**Table of mean nearest-neighbour distance and formation energy for crystals that contain tantalum**

The table lists the mean nearest-neighbour distance and formation energy of 9 crystals that contain tantalum, as calculated with PBEsol in VASP.

| crystal | structure | mean nearest-neighbour distance (Å) | formation energy (eV/atom) |
|---|---|---|---|
| LaTaO4 | P2_1/c | 2.03 | −3.3397 |
| ZrTaNb2N4 | P3m1 | 2.19 | −1.4122 |
| TaO | rock salt | 2.22 | −1.0467 |
| K4TaNb3S12 | R3m | 2.50 | −1.0073 |
| ZrTaSi4 | P2 | 2.60 | −0.6161 |
| ScTaInC | P6_3mc | 2.40 | −0.6150 |
| Ta2NbWSe8 | P-1 | 2.53 | −0.5272 |
| TaNbSiC | Pmm2 | 2.35 | −0.2187 |
| TaCoNiRu | F-43m | 2.57 | −0.0148 |

A tendency is seen for the formation energy to be higher in crystals whose mean nearest-neighbour distance is larger. An exception is ZrTaSi4: its mean nearest-neighbour distance is larger than that of TaNbSiC (2.60 Å against 2.35 Å), yet its formation energy is lower (−0.6161 eV/atom against −0.2187 eV/atom). TaCoNiRu has the highest formation energy of the table, −0.0148 eV/atom, and LaTaO4 the lowest, −3.3397 eV/atom. Some of these crystals are hypothetical, and calculations of this kind do not show whether all of them can be made.